## Crystals that contain lanthanum compared by band gap and effective hole mass

The table collects optB86b-vdW results from VASP for the band gap and effective hole mass of 8 crystals that contain lanthanum. Before these calculations, the crystal structures are relaxed with PBEsol. Unlike the other columns, the mean atomic mass comes directly from the formula rather than from the calculations.

| crystal | band gap (eV) | hole mass (mₑ) | mean atomic mass (u) |
|---|---|---|---|
| LaNbO4 (P-4m2) | 1.35 | 6.883 | 49.3 |
| LaScAlBiO6 (Pm) | 1.97 | 2.461 | 51.6 |
| LaYScBiO6 (Pm) | 2.08 | 2.393 | 57.8 |
| LaScInBiO6 (Pm) | 2.11 | 2.241 | 60.4 |
| LaYAl2O6 (I-42m) | 3.71 | 1.091 | 37.8 |
| LaScAl2O6 (I-42m) | 3.12 | 1.048 | 33.4 |
| LaLuAl2O6 (I-42m) | 3.91 | 1.035 | 46.4 |
| La2ScAlO6 (P4/mmm) | 2.97 | 0.760 | 44.6 |

The largest band gap belongs to LaLuAl2O6, with 3.91 eV. At the other end, the band gap of LaNbO4 is smallest, with 1.35 eV. The effective hole mass and the band gap run in opposite directions, with a larger effective hole mass generally going with a smaller band gap. Compared with La2ScAlO6, LaYAl2O6 has a larger effective hole mass (1.091 mₑ against 0.760 mₑ) but a larger band gap (3.71 eV against 2.97 eV), contrary to the trend. The mean band gap is 3.14 eV among the 5 crystals that contain aluminium and 1.85 eV among the others.